On the distance to the site's neighbours and gap between filled and empty levels of point defects in crystals that contain oxygen

We calculated the distance to the site's neighbours and gap between filled and empty levels of 17 point defects in crystals that contain oxygen with r2SCAN, running the unnamed code, and the values are set out in the table below.

```
crystal   crystal structure                      defect  mean distance to neighbours (Å)  gap between filled and empty levels (eV)
AlAgO2               Pna2_1  Ga-doped, cell of 32 atoms                           1.8354                                       1.2
BaNiO2                 Cmcm                    12.5% Al                           1.8472                                       0.0
Na2MoO4              spinel  Nb-doped, cell of 28 atoms                           1.8541                                       0.0
Ta2O5                  Pmmn                    6.25% Cr                           1.8831                                       1.1
MgZnO2               Pmc2_1                      25% Ga                           1.9051                                       0.0
NbGaO4                 C2/m  Al-doped, cell of 36 atoms                           1.9213                                       4.0
SrSnO3                 Imma  Ge-doped, cell of 30 atoms                           1.9323                                       2.3
Ag2SO3               P2_1/c  Sb-doped, cell of 48 atoms                           1.9335                                       0.1
Nb2O5                  C2/c  Sb-doped, cell of 42 atoms                           1.9877                                       3.1
ScInCdO4                R3m  Ge-doped, cell of 28 atoms                           1.9970                                       0.0
K2TaSbO6             P4/mmm                     16.7% N                           2.0357                                       0.0
ZrO2                 P2_1/c  Sn-doped, cell of 24 atoms                           2.1613                                       4.0
ThHf2O6               P-31m                     5.56% N                           2.2485                                       1.6
Pb3O4                  Pbam  Bi-doped, cell of 28 atoms                           2.2619                                       0.1
SrSc2O4                Cmcm  La-doped, cell of 42 atoms                           2.4740                                       0.0
Sr2TiO4              I4/mmm                       5% Se                           2.5809                                       1.9
Sr3SnO                Pm-3m  Bi-doped, cell of 35 atoms                           3.6793                                       0.0
```

Among the crystals of the table, Bi-doped Sr3SnO had the largest distance to the site's neighbours, at 3.6793 Å, and Ga-doped AlAgO2 the smallest, at 1.8354 Å. Across these crystals, the gap between filled and empty levels did not follow the distance to the site's neighbours in any recognisable way.

For the 4 crystals that contain strontium, the mean distance to the site's neighbours was 2.6666 Å. For the rest of the table it was 1.9901 Å. For Al-doped NbGaO4 and Ge-doped SrSnO3, the distance to the site's neighbours was almost the same (1.9213 Å and 1.9323 Å), while the gap between filled and empty levels was not (4.0 eV and 2.3 eV).